Listed below are 7 crystals that contain iridium together with their longitudinal speed of sound and maximum zone-centre phonon frequency without LO shift, each obtained from an HSE06 calculation in VASP.

```
crystal	structure	longitudinal speed of sound (km/s)	max. phonon at Γ, no LO shift (cm⁻¹)
HfIrSb	half-Heusler	4.671	182.20
TaIrSn	half-Heusler	4.830	202.34
TaIrGe	half-Heusler	4.976	215.30
ZrIrSb	half-Heusler	5.101	208.18
TiIrSb	half-Heusler	5.113	237.35
TaIrSi	half-Heusler	5.358	298.65
MgZrAlIr	F-43m	5.424	340.77
```

On balance, a higher longitudinal speed of sound goes with a higher maximum zone-centre phonon frequency without LO shift in this set. ZrIrSb and TaIrGe illustrate an exception: the longitudinal speed of sound of ZrIrSb (5.101 km/s) is higher than that of TaIrGe (4.976 km/s), but the maximum zone-centre phonon frequency without LO shift of ZrIrSb (208.18 cm⁻¹) is lower than that of TaIrGe (215.30 cm⁻¹). At 5.424 km/s, the longitudinal speed of sound of MgZrAlIr exceeds that of every other entry, and at 4.671 km/s, the longitudinal speed of sound of HfIrSb is below all the rest. In the series TaIrSi 5.358 km/s, TaIrGe 4.976 km/s, TaIrSn 4.830 km/s, where one element is swapped for the next one down its group, every step brings a drop in the longitudinal speed of sound.